# Data for crystals that contain copper: basal-plane product of resistivity and mean free path, heat capacity at 300 K, Grüneisen parameter and minimum optical phonon frequency

Listed here are the basal-plane product of resistivity and mean free path, heat capacity at 300 K, Grüneisen parameter and minimum optical phonon frequency of 8 crystals that contain copper, each value calculated with PBEsol in VASP.

<table>
<tr><th>crystal</th><th>structure</th><th>basal-plane product of resistivity and mean free path (×10⁻¹⁶ Ω m²)</th><th>isobaric heat capacity at 300 K (J/(K·mol of atoms))</th><th>Grüneisen parameter at 300 K</th><th>min. optical phonon at Γ (cm⁻¹)</th></tr>
<tr><td>LaCu5</td><td>P6/mmm</td><td>14.5</td><td>24.88</td><td>1.78</td><td>30.5</td></tr>
<tr><td>YCu5</td><td>P6/mmm</td><td>13.8</td><td>24.51</td><td>1.77</td><td>52.2</td></tr>
<tr><td>CaCu2Si2</td><td>I4/mmm</td><td>13.7</td><td>23.21</td><td>1.63</td><td>106.6</td></tr>
<tr><td>LuCu2Si2</td><td>I4/mmm</td><td>17.4</td><td>22.90</td><td>1.73</td><td>118.7</td></tr>
<tr><td>Al3Cu2</td><td>P-3m1</td><td>12.5</td><td>23.34</td><td>1.89</td><td>124.3</td></tr>
<tr><td>CuRu</td><td>WC type</td><td>4.1</td><td>24.98</td><td>2.33</td><td>126.0</td></tr>
<tr><td>ScCu2</td><td>I4/mmm</td><td>12.5</td><td>24.29</td><td>1.71</td><td>163.8</td></tr>
<tr><td>Al3CoCu</td><td>P3m1</td><td>13.0</td><td>22.52</td><td>1.54</td><td>179.8</td></tr>
</table>

The minimum optical phonon frequency and the basal-plane product of resistivity and mean free path tend to move in opposite directions, with some exceptions. One deviation concerns LuCu2Si2 and YCu5: with 118.7 cm⁻¹ against 52.2 cm⁻¹, LuCu2Si2 has the higher minimum optical phonon frequency, yet its basal-plane product of resistivity and mean free path, 17.4 ×10⁻¹⁶ Ω m², is larger than the 13.8 ×10⁻¹⁶ Ω m² of YCu5. No crystal here has a basal-plane product of resistivity and mean free path above that of LuCu2Si2 (17.4 ×10⁻¹⁶ Ω m²) or below that of CuRu (4.1 ×10⁻¹⁶ Ω m²).